# A table of minimum optical phonon frequency, density and maximum zone-centre phonon frequency without LO shift for crystals that contain gallium

In this example, the chgnet package and CHGNet 0.3.0 were used to calculate the minimum optical phonon frequency, density and maximum zone-centre phonon frequency without LO shift for 6 crystals that contain gallium, and the results are collected in the table below.

```
crystal   structure  min. optical phonon at Γ (cm⁻¹)  density (g/cm³)  max. phonon at Γ, no LO shift (cm⁻¹)
GaInSb2         R3m                             25.2            5.364                                   147
MnGa         P4/mmm                            112.9            7.626                                   185
Ga4Sb3P       P-43m                             47.3            5.185                                   211
AgGaS2        I-42d                             34.9            4.551                                   272
Ga2S3          R-3c                            -87.7            4.080                                   297
Ca2VGaO6     P2_1/c                           -188.9            4.390                                   796
```

One trend stands out: when the density is higher, the maximum zone-centre phonon frequency without LO shift is in most cases lower. Looking closely, MnGa and GaInSb2 do not fit the pattern. The density is 7.626 g/cm³ for MnGa and 5.364 g/cm³ for GaInSb2, while the maximum zone-centre phonon frequency without LO shift is 185 cm⁻¹ for MnGa and 147 cm⁻¹ for GaInSb2, so the maximum zone-centre phonon frequency without LO shift of MnGa is higher. Looking down the column, MnGa has the highest density in the table (7.626 g/cm³), while Ga2S3 has the lowest (4.080 g/cm³). Some phonon frequencies in a table like this one can be negative. By convention these stand for imaginary frequencies, which show that the structure is not stable in this form.